Calculated band gaps of crystals that contain thallium

The following table lists 11 crystals that contain thallium together with their band gaps, values that were obtained from HSE06 calculations carried out in VASP 6.6.1. The calculations start from crystal structures that had already been relaxed with PBEsol. The mean atomic mass listed in the table is not a result of the calculations but follows directly from the chemical formula. Calculations of this kind cannot show whether all of these crystals can actually be made, and some of them exist only on paper.

| crystal | band gap (eV) | mean atomic mass (u) |
|---|---|---|
| KAl2TlF8 (Cmmm) | 6.38 | 37.5 |
| K2ScTlBr6 (Fm-3m) | 3.83 | 80.7 |
| MnTl4SnF12 (R-3m) | 3.47 | 67.7 |
| CsTiTlCl6 (P3m1) | 3.35 | 66.4 |
| NbTlO4 (Cmmm) | 2.72 | 60.2 |
| TlAgGe2O6 (R-3) | 2.03 | 55.4 |
| Ga2Tl2SeS3 (Pma2) | 1.10 | 90.4 |
| AlTlCO (P6_3mc) | 0.49 | 64.8 |
| Y3TlC (Pm-3m) | 0.00 | 96.6 |
| Mn3TlTe3 (P6_3/m) | 0.00 | 107.4 |
| TlCuSe2 (I-42d) | 0.00 | 106.5 |

The band gap and the mean atomic mass tend to run in opposite directions here: a larger band gap usually goes together with a lower mean atomic mass. An exception can be seen in K2ScTlBr6 compared with TlAgGe2O6, since K2ScTlBr6 has a larger band gap (3.83 eV as opposed to 2.03 eV) but a higher mean atomic mass (80.7 u as opposed to 55.4 u). Likewise, MnTl4SnF12 has a larger band gap than NbTlO4, with 3.47 eV as opposed to 2.72 eV, but its mean atomic mass is higher: 67.7 u for MnTl4SnF12 and 60.2 u for NbTlO4.